Calculations with SevenNet-l3i5 in SevenNet yield the maximum shift of a host atom and outward shift of the neighbours of the 10 point defects in crystals that contain gallium in the table.

```
crystal      crystal structure                                                                       defect  max. shift of a host atom (Å)  mean outward shift of neighbours (Å)
ScGaN2                    R-3m  Ga-on-Sc antisite, +1% biaxial strain in the (0001) plane, cell of 28 atoms                           0.09                                 -0.06
Sc6AlGaC2               P4/mmm                                   Sc vacancy (site 1 of 3), cell of 29 atoms                           0.12                                  0.05
GaP                      I-4m2        Ga vacancy, +1.2% biaxial strain in the (001) plane, cell of 31 atoms                           0.13                                 -0.13
LiGa2Pd                Heusler                                          Pd-on-Ga antisite, cell of 32 atoms                           0.14                                  0.06
Ga6SbAs5                    Cm                            Sb-on-As antisite (site 3 of 5), cell of 24 atoms                           0.14                                  0.11
Al2Ga2SbAs3               Amm2                                          As-on-Sb antisite, cell of 48 atoms                           0.15                                 -0.14
Al2GaInO6                   R3                            In-on-Al antisite (site 2 of 2), cell of 40 atoms                           0.23                                  0.17
Al2Ga3InN6                  Cm                             N-on-Al antisite (site 1 of 2), cell of 36 atoms                           0.28                                  0.18
Ga2In2SbAs3                R3m                                   In vacancy (site 1 of 2), cell of 31 atoms                           0.37                                 -0.34
GaInBiAs                   R3m                                                 As vacancy, cell of 27 atoms                           1.35                                 -0.49
```

No evident pattern links the outward shift of the neighbours to the maximum shift of a host atom among these crystals. Of the crystals listed, the N-on-Al antisite in Al2Ga3InN6 has the largest outward shift of the neighbours, at 0.18 Å, and the As vacancy in GaInBiAs the smallest outward shift of the neighbours, at -0.49 Å. Averaged over the 4 crystals that contain arsenic, the outward shift of the neighbours is -0.21 Å, against 0.04 Å for the rest.